For 9 films that contain phosphorus, we calculated the ionisation energy, electron affinity and minimum direct gap with PBE+D3(BJ) in SIESTA 5.4.2, and the results are listed in the table. Keep in mind that the structures were not relaxed with the same method: the relaxation was done with PBEsol.

```
crystal             crystal structure                   film  ionisation energy (eV)  electron affinity (eV)  minimum direct gap (eV)
Al4Ga2Sb3P3(11-20)                  –  9 Å, P at the surface                    4.91                   4.238                    0.674
In2AsP(11-20)                     R3m                 10.6 Å                    4.94                   3.929                    1.040
In6SbAs2P3(10-10)                P31m                  6.4 Å                    5.04                   4.127                    1.278
GaIn4AsP4(010)                     Cm                  4.1 Å                    5.22                   3.450                    1.774
Al5As2P3(100)                    Imm2                  5.9 Å                    5.30                   5.044                    0.481
Ga2InP3(11-20)                   P3m1                  3.9 Å                    5.37                   3.488                    2.078
Ga2AsP(11-20)                    P3m1                  3.9 Å                    5.55                   3.626                    1.933
AlP(10-10)                   wurtzite                  6.7 Å                    5.65                   3.824                    2.136
Al4AsP3(010)                       Cm                  3.9 Å                    5.75                   3.568                    2.262
```

Of all the crystals listed, Al4AsP3(010) has the largest minimum direct gap (2.262 eV) and Al5As2P3(100) the smallest (0.481 eV). On the whole, ionisation energy and minimum direct gap move in the same direction here. Crystals with a higher ionisation energy mostly show a larger minimum direct gap. A counterexample is Al5As2P3(100), which has a higher ionisation energy than In2AsP(11-20) (5.30 eV against 4.94 eV) and still a minimum direct gap that is smaller (0.481 eV against 1.040 eV).